Computed elastic constant C11, transverse speed of sound, longitudinal speed of sound and Poisson's ratio of crystals that contain carbon

For 17 crystals that contain carbon, the elastic constant C11, transverse speed of sound, longitudinal speed of sound and Poisson's ratio given here come from PET-OMat-S calculations run in UPET.

\begin{tabular}{lrrrrr}
\hline
crystal & structure & C11 (GPa) & transverse speed of sound (km/s) & longitudinal speed of sound (km/s) & Poisson's ratio \\
\hline
Ge5C3 & P-43m & 215 & 3.98 & 6.580 & 0.21 \\
HfWC & P3m1 & 396 & 2.66 & 4.940 & 0.30 \\
TiVC & P3m1 & 364 & 3.42 & 7.039 & 0.35 \\
Zr2TaSiC2 & P3m1 & 321 & 3.75 & 6.476 & 0.25 \\
WMoC & R3m & 438 & 2.90 & 5.746 & 0.33 \\
Ti4MoCN4 & R3m & 471 & 4.91 & 8.807 & 0.27 \\
VGaSiC & P3m1 & 112 & 2.08 & 5.435 & 0.41 \\
ZrHf4C5 & I4/mmm & 447 & 3.81 & 6.304 & 0.21 \\
Si7GeC8 & P3m1 & 466 & 7.08 & 11.137 & 0.16 \\
Hf4Cr2CN & P-3m1 & 276 & 2.53 & 4.780 & 0.31 \\
VSiC2 & P6\_3mc & 337 & 4.67 & 8.897 & 0.31 \\
GePb2C & P-4m2 & 71 & 1.49 & 3.115 & 0.35 \\
Ta3Nb5C8 & P3m1 & 433 & 3.13 & 6.375 & 0.34 \\
Si8PbC & R3m & 112 & 2.67 & 5.460 & 0.34 \\
LaNbC2 & R-3m & 280 & 3.82 & 6.569 & 0.24 \\
HfTi4C2N3 & R3m & 468 & 4.83 & 8.196 & 0.23 \\
Si3GeC2 & P3m1 & 210 & 3.74 & 7.332 & 0.32 \\
\hline
\end{tabular}

As a rule, though not strictly, the Poisson's ratio falls as the transverse speed of sound rises in this table. TiVC and Hf4Cr2CN go against this tendency: TiVC has the higher transverse speed of sound (3.42 km/s against 2.53 km/s), yet its Poisson's ratio is higher (0.35 against 0.31). The mean Poisson's ratio is 0.36 for the 3 crystals that contain vanadium and 0.28 for all others.

The calculations cover crystals that may never have been made. They do not show which of them can be prepared.